Crystals that contain platinum with their calculated densities

This table gives calculated densities for 9 crystals that contain platinum. The method is TPSS, and the calculations were done in VASP. Unlike the other columns, the mean atomic mass needs no calculation. The formula fixes it.

```
crystal                mean atomic mass (u)  density (g/cm³)
K2PtCl6 (Fm-3m)                       54.00            3.141
TiPtGe (half-Heusler)                105.19            9.893
PdPtP (P-62m)                        110.82           12.503
AlPt (R-3m)                          111.03           12.371
PdPt (P4/mmm)                        150.75           16.612
AgPt (CsCl type)                     151.48           15.573
AgPt (NiAs type)                     151.48           15.730
PtW3 (Pm-3n)                         186.65           19.937
PtIrW2 (Pmm2)                        188.75           20.892
```

There is a broad trend in the table. A higher density tends to go with a higher mean atomic mass, though not in every case. Compare PdPt with AgPt (CsCl type). With 16.612 g/cm³ against 15.573 g/cm³, PdPt has the higher density. Its mean atomic mass, however, is lower, at 150.75 u against 151.48 u. The lower density of AgPt (CsCl type) comes from the space its atoms occupy. They need 16.15 Å³ each, compared with 15.07 Å³ for PdPt, and this outweighs their greater mass.